The table gives calculated density of states near the Fermi level and net spin moment per atom for 10 films that contain nickel. The calculations were done in SIESTA at the BLYP level. The structures we used were relaxed beforehand with a different method, PBE.

```
crystal          crystal structure                     film  DOS within 0.2 eV of the Fermi level (states/eV per atom)  net moment per atom (μB)
FeCoNi(001)                      –  12 Å, Fe at the surface                                                       0.91                     1.694
FeCo2Ni2Ru(001)                  –  12 Å, Ru at the surface                                                       1.28                     1.370
FeCo2Ni2Pd(001)                  –  12 Å, Pd at the surface                                                       1.05                     1.306
FeNi3(111)              Cu3Au type                    4.1 Å                                                       1.18                     1.186
FeCo2Ni2Mo(001)                  –  12 Å, Mo at the surface                                                       1.19                     0.952
Ni2PtRu(100)                     –   9 Å, Ru at the surface                                                       1.70                     0.665
Ni2Pd(100)                    Immm                    5.3 Å                                                       1.99                     0.598
NiPt(100)                        –   9 Å, Pt at the surface                                                       1.63                     0.567
Ni2PdPt(100)                     –   9 Å, Pd at the surface                                                       1.53                     0.543
Ni2CuPt(100)                     –   9 Å, Cu at the surface                                                       1.31                     0.404
```

- Looking at the density of states near the Fermi level, the two ends are Ni2Pd(100) (1.99 states/eV per atom) and FeCoNi(001) (0.91 states/eV per atom).
- In general, the density of states near the Fermi level goes down as the net spin moment per atom goes up, although not in every case.
- One case that goes against this is Ni2PtRu(100) compared with Ni2CuPt(100). With a net spin moment per atom of 0.665 μB against 0.404 μB, Ni2PtRu(100) has the larger net spin moment per atom, but its density of states near the Fermi level of 1.70 states/eV per atom is higher than the 1.31 states/eV per atom of Ni2CuPt(100).
- Likewise, for FeCo2Ni2Ru(001) and FeNi3(111) the net spin moment per atom is larger for FeCo2Ni2Ru(001) (1.370 μB against 1.186 μB), but the density of states near the Fermi level does not go along with it: 1.28 states/eV per atom for FeCo2Ni2Ru(001) is higher than 1.18 states/eV per atom for FeNi3(111).
- For the 5 crystals in the table that contain iron, the mean density of states near the Fermi level comes to 1.12 states/eV per atom. For all the others it is 1.63 states/eV per atom.